For 8 crystals of space group P4/nmm that contain rhodium, the mean nearest-neighbour distance, lattice parameter c and density were calculated with PBE, using VASP 6.6.1, and are given below. The mean atomic mass was obtained from the formula of each crystal, not from the calculations.

| crystal | mean nearest-neighbour distance (Å) | mean atomic mass (u) | c (Å) | density (g/cm³) |
|---|---|---|---|---|
| RhIr | 2.7174 | 147.56 | 7.69 | 17.155 |
| PtRh | 2.7080 | 149.00 | 7.85 | 16.686 |
| AgRh | 2.7051 | 105.39 | 8.17 | 11.023 |
| NiRh | 2.5384 | 80.80 | 7.10 | 10.674 |
| LuRh2As2 | 2.5709 | 106.13 | 10.75 | 9.973 |
| CeRh2As2 | 2.6131 | 99.16 | 9.97 | 8.993 |
| NdRh2As2 | 2.6283 | 99.98 | 10.07 | 8.970 |
| LaRh2As2 | 2.6489 | 98.91 | 10.03 | 8.703 |

Crystals with a larger mean nearest-neighbour distance mostly had a higher mean atomic mass as well. LaRh2As2 and LuRh2As2 went against this. With a mean nearest-neighbour distance of 2.6489 Å, LaRh2As2 exceeded LuRh2As2, at 2.5709 Å, yet the mean atomic mass of LaRh2As2 was 98.91 u and thus lower than the 106.13 u of LuRh2As2.

A pair with nearly equal mean nearest-neighbour distance was PtRh, at 2.7080 Å, and AgRh, at 2.7051 Å. The mean atomic mass was 149.00 u for the first and 105.39 u for the second. The largest mean nearest-neighbour distance in the table, 2.7174 Å, was found for RhIr. The smallest, 2.5384 Å, was found for NiRh.